**Table of volume per atom and formation energy for crystals of space group I4_1md**

This table covers 7 crystals of space group I4_1md. For each one it gives the volume per atom and formation energy. We calculated these with SevenNet-0, using SevenNet 0.13.0.

```json
[
  {"crystal": "TaAlSe4", "volume per atom (Å³)": 23.89, "formation energy (eV/atom)": -0.6147},
  {"crystal": "TaAlS4", "volume per atom (Å³)": 20.14, "formation energy (eV/atom)": -0.8505},
  {"crystal": "LaNiSi", "volume per atom (Å³)": 20.37, "formation energy (eV/atom)": -0.7428},
  {"crystal": "ScTaO4", "volume per atom (Å³)": 12.19, "formation energy (eV/atom)": -3.2172},
  {"crystal": "TaAlO4", "volume per atom (Å³)": 10.58, "formation energy (eV/atom)": -2.9294},
  {"crystal": "GdAgSeO", "volume per atom (Å³)": 19.73, "formation energy (eV/atom)": -1.5043},
  {"crystal": "LuTaO4", "volume per atom (Å³)": 12.94, "formation energy (eV/atom)": -3.2788}
]
```

Crystals with a larger volume per atom mostly have a higher formation energy as well. This is a trend, not a strict rule. LuTaO4 and TaAlO4 go against this trend. The volume per atom of LuTaO4 is larger (12.94 Å³ against 10.58 Å³). But its formation energy is lower (−3.2788 eV/atom against −2.9294 eV/atom). Taking only the 4 crystals that contain oxygen, the mean formation energy is −2.7324 eV/atom. Taking all the others, it is −0.7360 eV/atom. In the table, the formation energy ranges from −3.2788 eV/atom for LuTaO4 to −0.6147 eV/atom for TaAlSe4. So TaAlSe4 has the highest formation energy and LuTaO4 the lowest formation energy.